Lattice parameter b and lattice parameter c of crystals of space group P1

Here we have 6 crystals of space group P1, and for each one the table lists the lattice parameter b and lattice parameter c, which we calculated with PBE+U in SIESTA.

```
crystal     b (Å)  c (Å)
Ge2SnS2O4   5.999   6.07
ZrGe2S2O4   5.837   5.94
NaLi3VInO6  5.843   5.93
CrWMo2O12   7.293   7.48
Na3LiVInO6  6.320   6.33
TiGe2S2O4   5.907   6.05
```

Among these crystals, CrWMo2O12 has the largest lattice parameter b, 7.293 Å, while ZrGe2S2O4 has the smallest, 5.837 Å. So lattice parameter b and lattice parameter c tend to rise together, and a larger lattice parameter b generally means a larger lattice parameter c. Not every crystal fits, though. NaLi3VInO6 has a lattice parameter b of 5.843 Å against 5.837 Å for ZrGe2S2O4, but its lattice parameter c, at 5.93 Å, is smaller than the 5.94 Å of ZrGe2S2O4. For the lattice parameter b, the 3 crystals that contain sulfur give a mean of 5.914 Å, and all the others a mean of 6.485 Å.